This table lists the net spin moment per atom, formation energy and mean nearest-neighbour distance of 9 crystals that contain cobalt, which I calculated with PBE in VASP. The mean atomic mass is not a result of the calculations. It follows directly from each formula.

```
crystal   structure  net moment per atom (μB)  mean atomic mass (u)  formation energy (eV/atom)  mean nearest-neighbour distance (Å)
Fe2CoO4      spinel                       0.7                    34                       -1.11                                 1.93
MgCo2O3        Imm2                       1.0                    32                       -1.31                                 1.97
Co2Ru3        P-3m1                       0.5                    84                        0.55                                 2.41
Co4GeBi       P-6m2                       0.3                    86                        0.30                                 2.43
Co5Cu         P-3m1                       1.4                    60                        0.05                                 2.47
Fe2Co7Ni       P3m1                       1.7                    58                        0.04                                 2.47
FeCo4Ni3      P-4m2                       1.4                    58                       -0.02                                 2.48
TiVMnCo        P4mm                       0.2                    53                       -0.30                                 2.51
Co2Ru          C2/m                       0.9                    73                        0.17                                 2.52
```

On the whole, a higher formation energy goes with a higher mean atomic mass in this table. Co2Ru3 has a higher formation energy than Co4GeBi (0.55 eV/atom against 0.30 eV/atom), yet its mean atomic mass is lower (84 u against 86 u). The formation energy ranges from -1.31 eV/atom for MgCo2O3 up to 0.55 eV/atom for Co2Ru3.